For 12 films that contain oxygen, the table gives the surface energy and mean nearest-neighbour distance that PET-OMat-S calculations in UPET 0.3.1 yield.

```
crystal,crystal structure,film,surface energy (J/m²),mean nearest-neighbour distance (Å)
LaAlO3(11-20),R-3c,8.0 Å,1.14,1.976
TaCrO4(100),Cmmm,6.5 Å,1.58,1.890
BiVO4(110),I4_1/amd,7.8 Å,0.51,1.846
SnSiO4(010),Cmmm,12.9 Å,1.05,1.863
CrSnO4(100),Cmmm,6.5 Å,0.84,1.920
YVO4(001),I4_1/a,8.3 Å,0.62,1.842
Sr2CuO3(010),Immm,3.9 Å,0.84,2.093
Nb2Cu3O8(010),P-1,4.8 Å,1.05,1.858
LiNbO3(11-20),R3c,7.8 Å,1.01,1.897
VO2(100),rutile,9.1 Å,1.02,1.870
MgZrO3(11-20),R3c,8.0 Å,1.42,2.009
AlPO4(100),I-4,10.1 Å,1.06,1.582
```

The surface energy ranges from 0.51 J/m² for BiVO4(110) to 1.58 J/m² for TaCrO4(100). Knowing the surface energy of a crystal in this table tells us little about its mean nearest-neighbour distance. Splitting the table, we find a mean surface energy of 0.72 J/m² for the 3 crystals that contain vanadium and of 1.11 J/m² for all others.